The table holds calculated volume per atom, elastic constant C44, elastic constant C13 and bulk modulus of 7 crystals that contain tantalum. Method: r2SCAN+D3(BJ). Program: unnamed code.

| crystal | volume per atom (Å³) | C44 (GPa) | C13 (GPa) | bulk modulus (GPa) |
|---|---|---|---|---|
| TaSe2 (P6_3/mmc) | 22.258 | 9 | 6.8 | 48.8 |
| TaMoS4 (P-6m2) | 18.674 | 12 | 8.4 | 58.5 |
| NaTaO3 (R-3) | 12.623 | 33 | 35.6 | 94.3 |
| Sr3LiTaO6 (R-3c) | 13.938 | 47 | 49.8 | 104.9 |
| TaAs (I4_1md) | 17.095 | 101 | 123.9 | 194.2 |
| TaP (I4_1md) | 15.517 | 126 | 135.4 | 221.6 |
| TaNbC2 (P4/mmm) | 11.066 | 201 | 112.0 | 333.3 |

Every crystal holds the same rank in elastic constant C44 as in bulk modulus.